# Calculated formation energy, shear modulus and density of crystals of space group P2_1/m

Below are 9 crystals of space group P2_1/m with their formation energy, shear modulus and density. All values are calculated, with PET-OMat-S in UPET 0.3.1.

| crystal | formation energy (eV/atom) | shear modulus (GPa) | density (g/cm³) |
|---|---|---|---|
| Sc2AlN3 | −1.6580 | 139.1 | 4.17 |
| Ti4CoNiCu2 | −0.1990 | 58.0 | 6.52 |
| TiVCo2Si2 | −0.7078 | 98.7 | 6.03 |
| TiTaCo2Si2 | −0.7644 | 105.8 | 8.46 |
| AlCo2Ni | −0.2122 | 77.6 | 7.35 |
| Si3P2N2 | −0.3841 | 63.3 | 2.78 |
| HfTiB2 | −0.7484 | 154.5 | 8.67 |
| TiNbCo2Si2 | −0.7668 | 100.6 | 6.57 |
| Ti2BC | −0.7679 | 135.2 | 4.64 |

I find that a higher shear modulus usually goes with a lower formation energy here. The tendency does not hold for HfTiB2 and TiNbCo2Si2. The shear modulus of HfTiB2 is higher (154.5 GPa against 100.6 GPa), but its formation energy (−0.7484 eV/atom) is higher than that of TiNbCo2Si2 (−0.7668 eV/atom).

These results say nothing about whether each crystal can be made. Some of the crystals have so far been described only on paper.